### A table of elastic constant C12, density, isotopically pure lattice thermal conductivity at 300 K and Young's modulus for crystals that contain arsenic

The table below lists the elastic constant C12, density, isotopically pure lattice thermal conductivity at 300 K and Young's modulus of 6 crystals that contain arsenic, all calculated with PBEsol in the unnamed code.

| crystal | structure | C12 (GPa) | density (g/cm³) | lattice thermal conductivity at 300 K, single isotopes (W/(m K)) | Young's modulus (GPa) |
|---|---|---|---|---|---|
| GaAlAs2 | P3m1 | 47.5 | 4.5 | 31.0 | 101 |
| In7As6P | R3m | 39.3 | 5.5 | 18.7 | 70 |
| Al4GaAs5 | I-4 | 44.6 | 4.0 | 38.9 | 102 |
| AlGa5As2P4 | P3m1 | 42.9 | 4.2 | 24.0 | 115 |
| In2CuAsSe2 | I-4m2 | 31.8 | 5.7 | 7.6 | 62 |
| In2AsP | P3m1 | 44.8 | 5.2 | 30.3 | 73 |

As a rule of thumb, the Young's modulus tends to be lower where the density is higher. There are exceptions. Not all crystals follow this pattern. The density is higher for AlGa5As2P4 (4.2 g/cm³) than for Al4GaAs5 (4.0 g/cm³), whereas the Young's modulus of AlGa5As2P4 (115 GPa) is higher than that of Al4GaAs5 (102 GPa).